### Computed shear modulus, Debye temperature, elastic constant C33 and formation energy of crystals of four elements

The table below collects the shear modulus, Debye temperature, elastic constant C33 and formation energy of 12 crystals of four elements, all of which were calculated at the r2SCAN+rVV10 level with the unnamed plane-wave code.

```
crystal	shear modulus (GPa)	elastic Debye temperature (K)	C33 (GPa)	formation energy (eV/atom)
CaHfAl2O6 (P4/mmm)	152.1	757.4	416.6	-3.26
HfAl2PbO6 (P4/mmm)	137.8	603.9	371.4	-2.81
HfAl2SnO6 (P4/mmm)	135.0	653.2	365.9	-2.73
MgZnGe2O6 (R3)	91.2	625.6	300.5	-2.12
Ba2TiPbO6 (P4mm)	81.5	455.7	179.6	-2.74
MgZnSn2O6 (R3)	71.3	502.6	240.2	-2.09
MgHf2ZnO6 (R3)	68.3	435.6	242.3	-3.17
AlGaSbAs (R3m)	39.1	321.4	132.9	-0.35
Ba3BPO3 (P6_3/mmc)	30.9	301.5	60.8	-2.54
Pb3TeSeS (P3m1)	29.6	205.5	74.1	-0.62
CdSn2Se2S (P3m1)	25.1	232.8	77.8	-0.52
GeSn2Se2S (P3m1)	22.5	227.9	36.4	-0.36
```

At one end of the range of shear moduli stands CaHfAl2O6 with 152.1 GPa, at the other GeSn2Se2S with 22.5 GPa. The data suggest that the shear modulus is generally higher in crystals whose Debye temperature is higher. One departure from the trend concerns HfAl2SnO6 and HfAl2PbO6. Although the Debye temperature of HfAl2SnO6 is higher, at 653.2 K compared with 603.9 K, its shear modulus is lower, 135.0 GPa against 137.8 GPa. A mean shear modulus of 123.3 GPa is found for the 4 crystals that contain hafnium, whereas the others reach an average of 48.9 GPa.